**Calculated mean nearest-neighbour distance and formation energy of crystals of space group Pmmn**

Below are 14 crystals of space group Pmmn. Their mean nearest-neighbour distance and formation energy come from calculations with PBE in Quantum ESPRESSO 7.5.

```
crystal	mean nearest-neighbour distance (Å)	formation energy (eV/atom)
CaMgF4	2.1646	-3.6622
CaCdF4	2.3750	-3.0993
ScAlN2	2.0890	-1.4763
ZrVN2	2.1473	-1.2959
ScGaN2	2.1522	-0.9269
ScInN2	2.2597	-0.7740
ZrTa2C3	2.2472	-0.7614
ZnCu2O3	1.9575	-0.7551
ZrTiGe2	2.6723	-0.5372
HfTiGe2	2.6678	-0.4612
Ni4SiGe	2.3577	-0.3709
Al2AsP	2.5381	-0.2741
FeNi3	2.4883	-0.0789
InSb	3.0533	0.0182
```

In most cases, a higher formation energy goes with a larger mean nearest-neighbour distance. There may be exceptions. An exception is ZnCu2O3. Its formation energy is higher than that of CaCdF4, at -0.7551 eV/atom against -3.0993 eV/atom. Its mean nearest-neighbour distance is smaller, though, at 1.9575 Å against 2.3750 Å. In the series ScAlN2 2.0890 Å, ScGaN2 2.1522 Å, ScInN2 2.2597 Å, one element moves down its group. The mean nearest-neighbour distance goes up every time. The mean nearest-neighbour distance is largest for InSb, at 3.0533 Å. It is smallest for ZnCu2O3, at 1.9575 Å.